**Calculated effective electron mass and band gap of crystals that contain sulfur**

The table lists the effective electron mass and band gap of 9 crystals that contain sulfur, calculated with optB88-vdW in CP2K. The crystal structures were relaxed beforehand with PBEsol. No calculation is needed for the mean atomic mass: the formula gives it.

| crystal | structure | electron mass (mₑ) | mean atomic mass (u) | band gap (eV) |
|---|---|---|---|---|
| ZnCd4Se3S2 | Imm2 | 0.084 | 81.61 | 0.8 |
| Mg2Zn3Se2S3 | R3m | 0.168 | 49.89 | 1.9 |
| MgAg2SiS4 | Aem2 | 0.218 | 49.55 | 1.5 |
| Na8Se3S | Pm-3m | 0.246 | 37.74 | 2.2 |
| Na8SeS3 | Pm-3m | 0.275 | 29.92 | 2.4 |
| ZrSnS4 | Imma | 0.280 | 56.36 | 0.3 |
| TiCu4S4 | I-42m | 0.799 | 47.81 | 1.4 |
| TaCuS3 | Pnma | 0.826 | 68.14 | 0.4 |
| TiZnCu2S4 | I-42m | 1.107 | 46.07 | 0.6 |

Crystals with a larger band gap mostly have a lower mean atomic mass. Mg2Zn3Se2S3 goes against this: its band gap is larger than that of TiZnCu2S4 (1.9 eV against 0.6 eV), yet its mean atomic mass is higher (49.89 u against 46.07 u). For the 4 crystals that contain selenium, the band gap averages 1.8 eV. For the others it averages 0.8 eV. At the extremes of band gap stand Na8SeS3 with 2.4 eV and ZrSnS4 with 0.3 eV.